# Comparing mean nearest-neighbour distance and band gap across crystals of space group Pmm2

The mean nearest-neighbour distance and band gap shown below were not measured but calculated, with rev-vdW-DF2 in VASP, for 11 crystals of space group Pmm2.

<table>
<tr><th>crystal</th><th>mean nearest-neighbour distance (Å)</th><th>band gap (eV)</th></tr>
<tr><td>AlB7N8</td><td>1.48</td><td>2.61</td></tr>
<tr><td>AlB7P8</td><td>1.89</td><td>0.23</td></tr>
<tr><td>AlCoSb2O6</td><td>1.91</td><td>0.24</td></tr>
<tr><td>AlB7As8</td><td>1.99</td><td>0.36</td></tr>
<tr><td>WMo3O8</td><td>2.04</td><td>0.54</td></tr>
<tr><td>GeSnO2</td><td>2.13</td><td>0.64</td></tr>
<tr><td>Mo3SnS8</td><td>2.44</td><td>0.00</td></tr>
<tr><td>TiMo3Se4S4</td><td>2.47</td><td>0.00</td></tr>
<tr><td>Cr2PIBr2</td><td>2.49</td><td>0.00</td></tr>
<tr><td>Cd4TeSeS2</td><td>2.71</td><td>0.00</td></tr>
<tr><td>TiReMo2Te8</td><td>2.73</td><td>0.00</td></tr>
</table>

- If we separate the crystals that contain boron from the others, we find a mean band gap of 1.07 eV for these 3 and 0.18 eV for the remaining ones.
- The band gap and the mean nearest-neighbour distance generally move in opposite directions here: where the band gap is larger, the mean nearest-neighbour distance is usually smaller.
- An exception can be found in GeSnO2 and AlB7P8. With 0.64 eV, GeSnO2 has a larger band gap than AlB7P8 with 0.23 eV, yet its mean nearest-neighbour distance (2.13 Å) is larger than the mean nearest-neighbour distance of AlB7P8 (1.89 Å).
- Another case worth looking at is WMo3O8, whose band gap of 0.54 eV is larger than the 0.24 eV of AlCoSb2O6, while its mean nearest-neighbour distance of 2.04 Å is nevertheless larger than the 1.91 Å we find for AlCoSb2O6.